# Computed formation energy, mean nearest-neighbour distance and density for a set of crystals of space group Immm

Below are 9 crystals of space group Immm. For each one, unnamed-code calculations at the PBEsol level give the formation energy, mean nearest-neighbour distance and density shown.

```
crystal    formation energy (eV/atom)  mean nearest-neighbour distance (Å)  density (g/cm³)
Rh2Ir                         -0.0230                                2.662           16.121
Ge3SeS2                       -0.2634                                2.677            5.035
Mn2ZnS3                       -0.4725                                2.486            4.849
TiNbSi2                       -0.5367                                2.566            5.502
La3Ag4Sn4                     -0.6324                                2.917            8.191
Ta2NbC3                       -0.6733                                2.215           12.387
Ba2SrCaO8                     -1.9143                                1.844            5.040
YSc4N5                        -1.9825                                2.235            4.768
Hf2TiO6                       -3.2629                                2.113            9.080
```

In general, a higher formation energy goes with a larger mean nearest-neighbour distance in this table. The tendency breaks for Rh2Ir and La3Ag4Sn4. With -0.0230 eV/atom against -0.6324 eV/atom, the formation energy of Rh2Ir is higher, yet its mean nearest-neighbour distance (2.662 Å) is smaller than that of La3Ag4Sn4 (2.917 Å). The mean nearest-neighbour distance ranges from 1.844 Å for Ba2SrCaO8 up to 2.917 Å for La3Ag4Sn4.